The following table reports the change in volume per atom, substitution energy and distance to the site's neighbours of 15 lead-doped crystals. All values were computed at the r2SCAN level with the unnamed plane-wave code.

```json
[
  {"crystal": "Sr2NbAlO6", "crystal structure": "Fm-3m", "defect": "Pb-doped, cell of 40 atoms", "change in volume (%)": 5.591, "substitution energy (eV)": 9.11, "mean distance to neighbours (Å)": 2.177},
  {"crystal": "MnGaGe", "crystal structure": "P4/nmm", "defect": "Pb-doped, cell of 24 atoms", "change in volume (%)": 4.106, "substitution energy (eV)": 1.26, "mean distance to neighbours (Å)": 2.893},
  {"crystal": "GaCuSiO4", "crystal structure": "Cc", "defect": "Pb-doped, cell of 42 atoms", "change in volume (%)": 4.048, "substitution energy (eV)": 0.40, "mean distance to neighbours (Å)": 2.368},
  {"crystal": "ZnSe", "crystal structure": "wurtzite", "defect": "Pb-doped, cell of 36 atoms", "change in volume (%)": 3.275, "substitution energy (eV)": 1.62, "mean distance to neighbours (Å)": 2.864},
  {"crystal": "TiNb3N4", "crystal structure": "Imm2", "defect": "Pb-doped, cell of 32 atoms", "change in volume (%)": 3.267, "substitution energy (eV)": 7.55, "mean distance to neighbours (Å)": 2.425},
  {"crystal": "AlAgTe2", "crystal structure": "I-42d", "defect": "Pb-doped, cell of 32 atoms", "change in volume (%)": 3.144, "substitution energy (eV)": 1.82, "mean distance to neighbours (Å)": 3.098},
  {"crystal": "LaBiTeO2", "crystal structure": "I4mm", "defect": "Pb-doped, cell of 25 atoms", "change in volume (%)": 2.921, "substitution energy (eV)": 0.01, "mean distance to neighbours (Å)": 2.523},
  {"crystal": "TiAl6Mo", "crystal structure": "C2/m", "defect": "Pb-doped, cell of 48 atoms", "change in volume (%)": 2.913, "substitution energy (eV)": 4.82, "mean distance to neighbours (Å)": 2.941},
  {"crystal": "HfTi4N4", "crystal structure": "I4/m", "defect": "Pb-doped, cell of 36 atoms", "change in volume (%)": 2.770, "substitution energy (eV)": 7.80, "mean distance to neighbours (Å)": 2.408},
  {"crystal": "Al2Ru", "crystal structure": "Fddd", "defect": "Pb-doped, cell of 48 atoms", "change in volume (%)": 1.750, "substitution energy (eV)": 3.57, "mean distance to neighbours (Å)": 2.755},
  {"crystal": "InCuSe2", "crystal structure": "P-4m2", "defect": "Pb-doped, cell of 32 atoms", "change in volume (%)": 1.606, "substitution energy (eV)": 1.20, "mean distance to neighbours (Å)": 2.826},
  {"crystal": "AgInTe2", "crystal structure": "I-42d", "defect": "Pb-doped, cell of 32 atoms", "change in volume (%)": 1.296, "substitution energy (eV)": 0.99, "mean distance to neighbours (Å)": 3.005},
  {"crystal": "In5P3N2", "crystal structure": "R3m", "defect": "Pb-doped, cell of 30 atoms", "change in volume (%)": 1.288, "substitution energy (eV)": 1.35, "mean distance to neighbours (Å)": 2.222},
  {"crystal": "Pd9Sn2Bi", "crystal structure": "P4/mmm", "defect": "Pb-doped, cell of 24 atoms", "change in volume (%)": 0.883, "substitution energy (eV)": 0.73, "mean distance to neighbours (Å)": 2.868},
  {"crystal": "Ba3MoO6", "crystal structure": "C2/m", "defect": "Pb-doped, cell of 40 atoms", "change in volume (%)": -1.135, "substitution energy (eV)": 3.56, "mean distance to neighbours (Å)": 2.510}
]
```

- The change in volume per atom is largest for Pb-doped Sr2NbAlO6 (5.591 %) and smallest for Pb-doped Ba3MoO6 (−1.135 %).
- In the present data, the change in volume per atom gives no reliable indication of the substitution energy.
- The change in volume per atom of Pb-doped ZnSe (3.275 %) is close to that of Pb-doped TiNb3N4 (3.267 %), whereas the substitution energy is clearly different, 1.62 eV against 7.55 eV.